**Crystals that contain arsenic: band gaps**

FLEUR was used with WC to calculate the band gaps of the 9 crystals that contain arsenic tabulated below. The crystal structures had been relaxed beforehand with PBEsol, not with the method used for these calculations. Please note that the mean atomic mass is fixed by the formula alone and is not one of the calculated quantities.

| crystal | structure | band gap (eV) | mean atomic mass (u) |
|---|---|---|---|
| Ca3AsF3 | Pm-3m | 2.3 | 36.02 |
| CdAs2O6 | P-31m | 2.1 | 39.81 |
| Al5As4P | I-4 | 1.4 | 46.56 |
| Ga3AsP2 | I-4m2 | 1.2 | 57.67 |
| Ga3AsP2 | P3m1 | 1.1 | 57.67 |
| V6As5P | P-62m | 0.0 | 59.27 |
| ScAs | P6_3/mmc | 0.0 | 59.94 |
| InNi6As | P4/mmm | 0.0 | 67.74 |
| BaSrHgAs2 | P3m1 | 0.0 | 115.08 |

There is a broad tendency for a larger band gap to go with a lower mean atomic mass.